The calculations covered 18 crystals that contain iron. They were done in Quantum ESPRESSO 7.5 with PBE. The table records the density of states near the Fermi level, degree of spin polarisation near the Fermi level, net spin moment per atom and Fermi velocity for each.

```
crystal            DOS within 0.2 eV of the Fermi level (states/eV per atom)  degree of spin polarisation (%)  net moment per atom (μB)  mean Fermi velocity (×10⁵ m/s)
MnFe3 (P4/mmm)                                                          1.13                             53.3                      1.89                            2.53
FeCo3 (Pmm2)                                                            1.11                             72.4                      1.85                            2.21
GaFe2Co (Heusler)                                                       1.09                             60.4                      1.55                            2.88
FeNi3 (I4/mmm)                                                          1.01                             69.0                      1.17                            2.40
Fe2CoPt (P2/m)                                                          1.01                             67.0                      1.89                            2.75
FeCo2Ni (I4/mmm)                                                        0.96                             69.2                      1.66                            3.13
FeNiAuPt (Pmmm)                                                         0.92                             69.5                      1.09                            2.62
FeCo2Ni (Cmmm)                                                          0.91                             67.7                      1.66                            2.99
FeNiPt (P3m1)                                                           0.88                             58.5                      1.26                            3.99
FePd (NiAs type)                                                        0.85                             66.1                      1.63                            3.49
FeCoPd (I4mm)                                                           0.83                             65.6                      1.66                            3.04
ZnFeNiAg (Pmm2)                                                         0.82                             55.6                      0.81                            3.04
FePdPt (P3m1)                                                           0.77                             53.1                      1.23                            4.58
Fe2NiCu (P4/mmm)                                                        0.73                             57.1                      1.52                            3.84
MnFeNi2 (I-4m2)                                                         0.71                             30.8                      1.86                            3.11
Ti2MnFe (P4/mmm)                                                        0.62                             46.2                      0.14                            3.92
FeCoCuAu (Pmm2)                                                         0.59                             44.8                      1.16                            4.21
FeGe (NiAs type)                                                        0.53                             26.7                      0.83                            3.29
```

The highest density of states near the Fermi level belonged to MnFe3. It came to 1.13 states/eV per atom. The lowest belonged to FeGe, at 0.53 states/eV per atom. We saw a tendency in the table. Where the density of states near the Fermi level was higher, the Fermi velocity was mostly lower. FeNiPt went against this. Its density of states near the Fermi level was higher than that of MnFeNi2 (0.88 states/eV per atom against 0.71 states/eV per atom). Yet its Fermi velocity was higher: 3.99 ×10⁵ m/s against 3.11 ×10⁵ m/s. The same happened with FePdPt and FeGe. FePdPt had a higher density of states near the Fermi level (0.77 states/eV per atom for FePdPt, 0.53 states/eV per atom for FeGe). But its Fermi velocity was higher, at 4.58 ×10⁵ m/s compared with 3.29 ×10⁵ m/s.